We calculated the minimum direct gap and ionisation energy of 7 films with (010) faces with PBE, using CP2K 2026.2, and collected the results in the table. All structures had first been relaxed with a separate method, PBEsol.

```json
[
  {"crystal": "Y2Sc3N5(010)", "crystal structure": "Immm", "film": "7.0 Å", "minimum direct gap (eV)": 0.18, "ionisation energy (eV)": 3.3},
  {"crystal": "Si2Ge3Sn(010)", "crystal structure": "Imm2", "film": "18.2 Å, H-capped", "minimum direct gap (eV)": 0.57, "ionisation energy (eV)": 4.2},
  {"crystal": "ZrHfS4(010)", "crystal structure": "P2_1/m", "film": "5.6 Å", "minimum direct gap (eV)": 0.75, "ionisation energy (eV)": 5.0},
  {"crystal": "GaIn4As4P(010)", "crystal structure": "Imm2", "film": "4.2 Å", "minimum direct gap (eV)": 0.92, "ionisation energy (eV)": 4.9},
  {"crystal": "LaSbO4(010)", "crystal structure": "Pbcn", "film": "19.4 Å", "minimum direct gap (eV)": 2.62, "ionisation energy (eV)": 5.1},
  {"crystal": "HfSnO4(010)", "crystal structure": "Cmmm", "film": "6.8 Å", "minimum direct gap (eV)": 2.63, "ionisation energy (eV)": 7.8},
  {"crystal": "LuTaO4(010)", "crystal structure": "P2/c", "film": "10.8 Å", "minimum direct gap (eV)": 4.25, "ionisation energy (eV)": 7.7}
]
```

Start with the extremes: the ionisation energy is highest for HfSnO4(010), at 7.8 eV, and lowest for Y2Sc3N5(010), at 3.3 eV. Compare the ionisation energy and minimum direct gap columns: a higher ionisation energy tends to go with a larger minimum direct gap.

Not every pair follows this. For ZrHfS4(010) and GaIn4As4P(010) the ionisation energy is 5.0 eV and 4.9 eV, and the minimum direct gap is 0.75 eV and 0.92 eV, so ZrHfS4(010) has the higher ionisation energy but the smaller minimum direct gap. Mean ionisation energy: 6.9 eV for the 3 crystals that contain oxygen, 4.3 eV for all others. ZrHfS4(010) and LaSbO4(010) have nearly the same ionisation energy (5.0 eV and 5.1 eV), but their minimum direct gap differs clearly: 0.75 eV against 2.62 eV.